## Volume per atom and density of crystals that contain carbon

Using SevenNet-0 in SevenNet, we obtained the volume per atom and density of 10 crystals that contain carbon. The table shows them. The mean atomic mass comes from the chemical formula, not from the calculations.

```
crystal            mean atomic mass (u)  volume per atom (Å³)  density (g/cm³)
YHfC4 (Pmmm)                         53                 10.35              8.4
Ta3VC4 (C2/m)                        80                 10.74             12.4
TaNbCN (R3m)                         75                 11.24             11.1
Nb2Si2C3 (I4/mmm)                    40                 11.62              5.7
Ta2CS (R-3m)                        101                 13.78             12.2
ZrRu3C (Pm-3m)                       81                 13.81              9.8
ZrSi5Ge2C4 (P3m1)                    35                 14.37              4.1
LaBC (I4mm)                          54                 18.05              5.0
Zr2SnC (P6_3/mmc)                    78                 18.27              7.1
Zr4P4C (I4/mmm)                      56                 24.70              3.7
```

Zr4P4C has the largest volume per atom, 24.70 Å³. YHfC4 has the smallest volume per atom, 10.35 Å³. Volume per atom and density mostly run in opposite directions. A larger volume per atom usually comes with a lower density. Ta2CS and YHfC4 go against this trend. The volume per atom of Ta2CS is larger (13.78 Å³ against 10.35 Å³). Yet its density is higher: 12.2 g/cm³ against 8.4 g/cm³. Although the atoms of Ta2CS take up more room, Ta2CS has the higher density. Its atoms are heavier on average, at 101 u against 53 u for YHfC4. This fully explains the difference. Another exception involves ZrRu3C and Nb2Si2C3. ZrRu3C has the larger volume per atom, with 13.81 Å³ compared with 11.62 Å³ for Nb2Si2C3. Even so, its density of 9.8 g/cm³ is higher than the 5.7 g/cm³ of Nb2Si2C3. ZrRu3C has more volume per atom than Nb2Si2C3, yet a higher density. Its mean atomic mass of 81 u, against 40 u for Nb2Si2C3, accounts for this. For the 4 crystals that contain zirconium, the volume per atom averages 17.79 Å³. The remaining crystals average 12.63 Å³.